**Computed formation energy and volume per atom of crystals that contain strontium**

Calculations with HSE06 in VASP 6.6.1 gave the formation energy and volume per atom shown here. The table contains 9 crystals that contain strontium.

| crystal | structure | formation energy (eV/atom) | volume per atom (Å³) |
|---|---|---|---|
| Sr2TaAlO6 | Fm-3m | −3.21 | 11.8 |
| Sr2TiSnO6 | Fm-3m | −2.80 | 12.6 |
| SrTaNO2 | P4mm | −2.49 | 13.5 |
| Sr2ZrSnO6 | P4/mmm | −2.86 | 13.8 |
| BaSrScBiO6 | R3 | −2.51 | 14.2 |
| Sr2AuAs | Heusler | −1.01 | 27.9 |
| SrCa2Te3 | C2/m | −1.87 | 34.2 |
| BaSrPb4 | P2_1/m | −0.50 | 36.5 |
| BaSrPb4 | P2/m | −0.50 | 36.5 |

As a rule, a higher formation energy comes with a larger volume per atom. The trend is clear but not strict. Sr2TiSnO6 and Sr2ZrSnO6 form an exception. The formation energy of Sr2TiSnO6 is −2.80 eV/atom, against −2.86 eV/atom for Sr2ZrSnO6. The volume per atom of Sr2TiSnO6 is 12.6 Å³, which is smaller than the 13.8 Å³ of Sr2ZrSnO6. A mean volume per atom of 13.2 Å³ holds for the 5 crystals that contain oxygen. The remaining crystals give a mean of 33.8 Å³.